### Calculated refractive index, minimum optical phonon frequency and density of crystals of space group Cm

The values in the table below are the refractive index, minimum optical phonon frequency and density of 10 crystals of space group Cm, calculated with r2SCAN using the unnamed plane-wave code.

\begin{tabular}{lrrr}
\hline
crystal & long-wavelength refractive index & min. optical phonon at Γ (cm⁻¹) & density (g/cm³) \\
\hline
YSc4InN6 & 3.0 & 122 & 5.324 \\
Sc2TiSnO7 & 2.0 & 86 & 4.045 \\
Sc3AlGaN5 & 2.8 & 76 & 4.802 \\
ScAlO3 & 1.9 & 26 & 3.707 \\
ZrHfTi2O8 & 2.1 & 98 & 5.144 \\
YScO3 & 2.0 & 57 & 4.455 \\
Sc2GeSnO7 & 1.9 & 53 & 4.449 \\
La2SiGeO7 & 1.8 & 55 & 4.852 \\
BaSrTi2O6 & 2.3 & 103 & 5.549 \\
ScAl2InO6 & 1.9 & 97 & 4.839 \\
\hline
\end{tabular}

The highest refractive index belongs to YSc4InN6 and the lowest refractive index belongs to La2SiGeO7, with values of 3.0 and 1.8. The refractive index and the minimum optical phonon frequency broadly go together here, so that a higher refractive index usually comes with a higher minimum optical phonon frequency. An example that does not follow the pattern is YScO3, whose refractive index of 2.0 exceeds the 1.9 of ScAl2InO6, while the minimum optical phonon frequency of YScO3 (57 cm⁻¹) is lower than that of ScAl2InO6 (97 cm⁻¹). Sc3AlGaN5 and ZrHfTi2O8 go against it too, since Sc3AlGaN5 has the higher refractive index (2.8 against 2.1) and yet its minimum optical phonon frequency is lower than that of ZrHfTi2O8 (76 cm⁻¹ against 98 cm⁻¹).